### Density and volume per atom across crystals that contain hafnium

20 crystals that contain hafnium listed. Their density and volume per atom were calculated with PBE, run in VASP. PBE usually gives volumes slightly larger than measured. Densities are then slightly too low.

| crystal | structure | density (g/cm³) | volume per atom (Å³) |
|---|---|---|---|
| HfAu | P4/nmm | 15.94 | 19.56 |
| HfW | Cmcm | 15.34 | 19.61 |
| Hf3WSi2 | P-4m2 | 11.92 | 18.01 |
| Hf3Be | I4/mmm | 11.90 | 19.00 |
| Hf4Ta | Im-3m | 11.46 | 25.94 |
| Hf2TaN4 | spinel | 10.96 | 12.85 |
| HfTa | P6_3/mmc | 10.72 | 27.83 |
| ZrHf2 | cubic Laves | 10.68 | 23.22 |
| Hf2O3 | Cm | 10.43 | 12.90 |
| Hf4Br | Pm-3m | 9.09 | 28.99 |
| HfGe3 | Pmmn | 8.99 | 18.31 |
| Hf4Br | F-43m | 8.96 | 29.43 |
| Hf2B5 | P-3m1 | 8.82 | 11.05 |
| Hf3Br2 | Cmmm | 7.72 | 29.90 |
| HfH3 | P6/mmm | 7.69 | 9.80 |
| HfAl2N3 | P6_3/mmc | 7.62 | 9.97 |
| Hf2NbN2 | P6/mmm | 6.64 | 23.91 |
| CaHfS2 | P-6m2 | 6.03 | 19.46 |
| HfB12 | I4/mmm | 5.26 | 7.48 |
| Na6Hf | Fm-3m | 2.10 | 35.66 |

Volume per atom shows no clear dependence on density in these rows. To get density, divide the mean atomic mass (u) by the volume per atom (Å³). Then multiply by 1.6605. The result is in g/cm³. Volume per atom runs from 7.48 Å³ for HfB12 up to 35.66 Å³ for Na6Hf. Hf4Br (F-43m) and Hf2B5 have nearly the same density (8.96 g/cm³ and 8.82 g/cm³). Their volumes per atom differ clearly: 29.43 Å³ and 11.05 Å³. Of these crystals, 3 contain bromine. Their volumes per atom average 29.44 Å³, against 18.50 Å³ for the others.